This table brings together the lattice parameter a and formation energy of 12 crystals of space group P31m that contain sulfur. The numbers come from calculations with MACE-MPA-0 in MACE 0.3.16.

\begin{tabular}{lrr}
\hline
crystal & a (Å) & formation energy (eV/atom) \\
\hline
Cr3Ag2TeSe5S & 5.616 & -0.310 \\
Zn2CdHg3Se3S3 & 7.279 & -0.431 \\
Li4CS6O & 5.660 & -0.471 \\
Zn6Te5S & 7.440 & -0.535 \\
Zn6Cd6Te2SeS9 & 7.149 & -0.647 \\
Mg3Hg3Se5S & 7.521 & -0.732 \\
Mg3Hg3SeS5 & 7.262 & -0.772 \\
Na2LiGa3Se3S3 & 6.404 & -0.773 \\
Mg3Cd3Se5S & 7.461 & -0.959 \\
Mg2Zn3CdS6 & 6.872 & -0.973 \\
Mg3Cd3SeS5 & 7.214 & -1.016 \\
Na2SO & 7.113 & -1.121 \\
\hline
\end{tabular}

Mg3Hg3Se5S stands out with the largest lattice parameter a in the table (7.521 Å), and Cr3Ag2TeSe5S has the smallest lattice parameter a (5.616 Å). We see no clear connection between the formation energy and the lattice parameter a across these crystals. For the 5 entries that contain magnesium, the mean lattice parameter a comes to 7.266 Å, while the remaining crystals average 6.666 Å.